Here are 8 crystals that contain oxygen with their band gap and effective electron mass, calculated with revPBE using GPAW. These calculations start from structures that had already been relaxed with r2SCAN. Keep in mind that the mean atomic mass comes from the formula, not from the calculations.

```
crystal     structure  band gap (eV)  electron mass (mₑ)  mean atomic mass (u)
SiGeO4           Fmmm           4.21               0.569                    27
Si3GeO8          Fmm2           4.96               0.621                    24
Ti3GeO8          Pmmm           1.47               0.632                    29
LaAl2Cu3O6       C2/m           2.01               0.640                    40
ZrHf2GeO8        Pmm2           4.05               0.734                    54
ZrHf3O8         P-4m2           4.44               1.038                    63
Hf3TiO8         P-4m2           2.39               1.352                    59
ZrHfTiGeO8         Pm           3.45               1.643                    43
```

On the whole, the effective electron mass rises with the mean atomic mass in this table. Compare ZrHf3O8 with ZrHfTiGeO8. The mean atomic mass of ZrHf3O8 is higher (63 u against 43 u), and still its effective electron mass of 1.038 mₑ is smaller than that of ZrHfTiGeO8, which is 1.643 mₑ. ZrHfTiGeO8 has the largest effective electron mass in the table, at 1.643 mₑ, and SiGeO4 the smallest, at 0.569 mₑ. The 4 crystals that contain hafnium have a mean effective electron mass of 1.192 mₑ, and the others one of 0.615 mₑ.

With revPBE, the calculated band gaps usually come out smaller than the measured values. One caveat: calculations like these can't show that every crystal here can be made, and some exist only on paper.